The table below lists the change in volume per atom and distance to the site's neighbours of 11 point defects in crystals that contain carbon, all calculated with SevenNet-0 in SevenNet.

```
crystal      crystal structure                                          defect  change in volume (%)  mean distance to neighbours (Å)
NbC                     I4/mmm  25% S, +1.6% biaxial strain in the (001) plane                11.297                            2.482
VSiC2                     P3m1                                           25% P                 9.048                            2.331
Hf2CO                     R-3m                                           25% S                 4.906                            2.407
Nb4C3                     R-3m                      Si-doped, cell of 28 atoms                 3.233                            2.450
TiCrC2                    R-3m                      Hf-doped, cell of 28 atoms                 1.949                            2.220
Na2CO3                    C2/m                                         12.5% B                 0.732                            1.386
B13C2                     R-3m                       N-doped, cell of 60 atoms                -0.061                            1.755
Hf2Ti2C3N                 R-3m                      Mn-doped, cell of 32 atoms                -0.480                            2.192
Ti3Al2Mo3C4               P3m1                      Fe-doped, cell of 48 atoms                -1.006                            1.995
TiTa2MoC2                 P3m1                      Mn-doped, cell of 24 atoms                -1.271                            2.063
Si2SnC3                   P3m1                      Al-doped, cell of 24 atoms                -2.770                            2.003
```

As a rule, though not a strict one, the crystals with a larger distance to the site's neighbours are also those with a larger change in volume per atom. One exception is Mn-doped TiTa2MoC2 compared with Na2CO3 with 12.5% B. Although the distance to the site's neighbours of Mn-doped TiTa2MoC2 is larger, at 2.063 Å against 1.386 Å, its change in volume per atom of -1.271 % is smaller than the 0.732 % of Na2CO3 with 12.5% B. A second exception concerns Si-doped Nb4C3 and VSiC2 with 25% P. Si-doped Nb4C3 has the larger distance to the site's neighbours, 2.450 Å against 2.331 Å, yet its change in volume per atom is smaller than that of VSiC2 with 25% P, 3.233 % against 9.048 %. The 4 crystals that contain titanium have a mean change in volume per atom of -0.202 %, the others one of 3.769 %. The change in volume per atom spans from -2.770 % for Al-doped Si2SnC3 up to 11.297 % for NbC with 25% S. With distances to the site's neighbours of 2.482 Å and 2.450 Å, NbC with 25% S and Si-doped Nb4C3 are nearly level, whereas their changes in volume per atom of 11.297 % and 3.233 % are not.